Summary of elastic constant C33 and shear modulus across crystals that contain calcium

The table lists elastic constant C33 and shear modulus for 12 crystals that contain calcium, calculated with SevenNet-0 in SevenNet 0.13.0.

```
crystal     structure  C33 (GPa)  shear modulus (GPa)
Ca2ClF3           R3m      65.69                 22.7
CaMnFeP2        I-4m2      63.03                 47.5
Ca2PbBr6        P-3m1      37.65                  8.8
SrCaCr2Bi4       P4mm      34.30                 12.1
SrCa6Si        P4/mmm      30.16                  6.7
K2CaH4         I4/mmm      29.21                 13.4
Ca2PdCl2O2     I4/mmm      69.81                 16.2
CaNi4Si2Pb      P-6m2      80.70                 28.4
Ca2MgSbN       P4/mmm     138.49                 35.2
Ca2ZnCl2O2     I4/mmm      59.86                 31.7
CaHf2PbO6      P4/mmm     327.43                 82.5
SrCa6Pb        P4/mmm      26.01                  6.2
```

CaHf2PbO6 has the highest elastic constant C33 (327.43 GPa), SrCa6Pb the lowest (26.01 GPa). As a rule, though not without exceptions, a crystal with a higher elastic constant C33 also has a higher shear modulus.

Not every pair follows this. For Ca2PdCl2O2 the elastic constant C33 is 69.81 GPa, for Ca2ZnCl2O2 it is 59.86 GPa, yet the shear modulus of Ca2PdCl2O2, at 16.2 GPa, is lower than the 31.7 GPa of Ca2ZnCl2O2. Likewise, CaNi4Si2Pb has a higher elastic constant C33 than CaMnFeP2 (80.70 GPa against 63.03 GPa) while its shear modulus (28.4 GPa) is lower than that of CaMnFeP2 (47.5 GPa).

These calculations do not show whether all of these crystals can be made, and some exist only on paper.